**Films that contain hydrogen: computed density of states near the Fermi level and work function**

Calculations with r2SCAN in VASP were carried out for 7 films that contain hydrogen, and the resulting density of states near the Fermi level and work function are collected in the table. The structures used were not relaxed with the present method but had been relaxed earlier with PBEsol.

```
crystal	crystal structure	film	DOS within 0.2 eV of the Fermi level (states/eV per atom)	work function (eV)
LaH2(110)	fluorite	7.9 Å	0.28	1.616
LuH2(110)	fluorite	7.0 Å	0.23	1.734
YZrHCl(11-20)	R3m	3.5 Å	0.87	2.899
Li4RhH4(001)	I4/m	8.0 Å	0.16	3.012
TiH2(110)	fluorite	7.7 Å	0.45	3.090
HfH2(100)	I4/mmm	6.9 Å	0.31	3.145
Ge3Sn3H2(10-10)	–	11 Å, H-capped, H at the surface	0.05	4.311
```

The smallest work function is obtained for LaH2(110) (1.616 eV) and the largest work function for Ge3Sn3H2(10-10) (4.311 eV). When work function is compared with density of states near the Fermi level, no clear pattern is found for these crystals.